Point defects in crystals that contain fluorine: gap between filled and empty levels and maximum shift of a host atom

This table covers 13 point defects in crystals that contain fluorine. Their gap between filled and empty levels and maximum shift of a host atom were calculated with PBE using the unnamed code.

| crystal | crystal structure | defect | gap between filled and empty levels (eV) | max. shift of a host atom (Å) |
|---|---|---|---|---|
| BaClF | P4/nmm | H interstitial, cell of 25 atoms | 2.0 | 0.09 |
| NaSb3F10 | P6_3 | F vacancy (site 2 of 4), cell of 27 atoms | 1.1 | 0.23 |
| CsTlSnF6 | P3m1 | F vacancy (1-fold site), cell of 26 atoms | 0.7 | 0.76 |
| Y2P3H6F3 | P321 | P interstitial, cell of 43 atoms | 0.5 | 1.90 |
| Ba3CaCl4F4 | I4mm | Cl vacancy (13-fold site), cell of 23 atoms | 0.4 | 0.31 |
| La2SbClF2 | P4mm | F vacancy, cell of 23 atoms | 0.1 | 0.25 |
| ZnF2 | P4_2/mnm | F vacancy, cell of 23 atoms | 0.0 | 0.11 |
| GaF3 | R-3c | Cu interstitial, cell of 33 atoms | 0.0 | 0.14 |
| FeF3 | R-3c | Li interstitial, +1.5% biaxial strain in the (0001) plane, cell of 33 atoms | 0.0 | 0.34 |
| BaCdPF | P4/nmm | F vacancy, cell of 31 atoms | 0.0 | 0.13 |
| CsHgF3 | P4/mmm | F vacancy (site 1 of 2), +2% biaxial strain in the (001) plane, cell of 29 atoms | 0.0 | 0.29 |
| Li2TiF6 | P4_2/mnm | F vacancy (site 1 of 2), cell of 35 atoms | 0.0 | 0.38 |
| ZrZnF6 | Fm-3m | Zr vacancy, cell of 31 atoms | 0.0 | 0.21 |

Across these crystals, gaps between filled and empty levels and maximum shifts of a host atom vary without evident connection. The P interstitial in Y2P3H6F3 shows the largest maximum shift of a host atom in the table (1.90 Å), while the H interstitial in BaClF shows the smallest (0.09 Å).